Elastic constant C11, mean nearest-neighbour distance and Poisson's ratio across a set of crystals of space group P6_3mc

Below, elastic constant C11, mean nearest-neighbour distance and Poisson's ratio for 15 crystals of space group P6_3mc. All of it was calculated in UPET 0.3.1 at the PET-OMat-S level.

```
crystal   C11 (GPa)  mean nearest-neighbour distance (Å)  Poisson's ratio
SiGe         148.31                               2.4175            0.204
RuBC         623.24                               1.8196            0.382
Si2SnC3      340.14                               1.9294            0.201
ZrTaAlC      274.62                               2.3869            0.224
Ge3C         127.85                               2.1388            0.266
LiMgSb        65.54                               2.8560            0.268
Ga2InSb3      71.57                               2.7263            0.263
HgZnTe2       57.94                               2.7317            0.315
ScAlAu       205.65                               2.7204            0.288
Ge3Pb         75.03                               2.5746            0.272
HgS           71.30                               2.5972            0.344
GePb3C2       77.17                               2.4087            0.332
Ga2InAs3      98.26                               2.5246            0.256
GeSn2C        93.07                               2.3516            0.298
Na6MnO4       77.12                               2.2182            0.318
```

Looking at mean nearest-neighbour distance, the range runs from 1.8196 Å for RuBC up to 2.8560 Å for LiMgSb. Mean nearest-neighbour distance and elastic constant C11 roughly move against each other: where the mean nearest-neighbour distance is larger, the elastic constant C11 is mostly lower. Take ScAlAu and Na6MnO4: the mean nearest-neighbour distance is larger for ScAlAu (2.7204 Å against 2.2182 Å), but the elastic constant C11 is higher (205.65 GPa against 77.12 GPa).